# Density, volume per atom and transverse speed of sound calculated for crystals that contain tungsten

Calculations with PBEsol in the unnamed code give the density, volume per atom and transverse speed of sound of the 9 crystals that contain tungsten listed in the table below.

| crystal | structure | density (g/cm³) | volume per atom (Å³) | transverse speed of sound (km/s) |
|---|---|---|---|---|
| Ti2TaW | Heusler | 11.86 | 16.13 | 1.766 |
| IrW3O8 | Immm | 10.96 | 11.01 | 3.053 |
| W2P3 | P-6m2 | 9.95 | 15.37 | 3.137 |
| NbWC | Pmn2_1 | 12.38 | 12.91 | 3.611 |
| TaWMoN3 | P3m1 | 13.63 | 10.21 | 3.693 |
| TaWMo2P4 | Pmm2 | 9.75 | 14.49 | 3.791 |
| VW2Si6 | Fmmm | 8.26 | 13.11 | 4.583 |
| ZrTiWSi6 | P2 | 6.31 | 14.37 | 4.603 |
| NbWSi4 | P4/mmm | 7.76 | 13.88 | 4.676 |

As a broad tendency, the crystals with the higher transverse speed of sound are those with the lower density, but the tendency admits exceptions. One departure from the rule is found in TaWMoN3, whose transverse speed of sound of 3.693 km/s is higher than the 3.053 km/s of IrW3O8, while its density of 13.63 g/cm³ is higher than the 10.96 g/cm³ of IrW3O8. The highest transverse speed of sound in the table belongs to NbWSi4 (4.676 km/s), the lowest to Ti2TaW (1.766 km/s).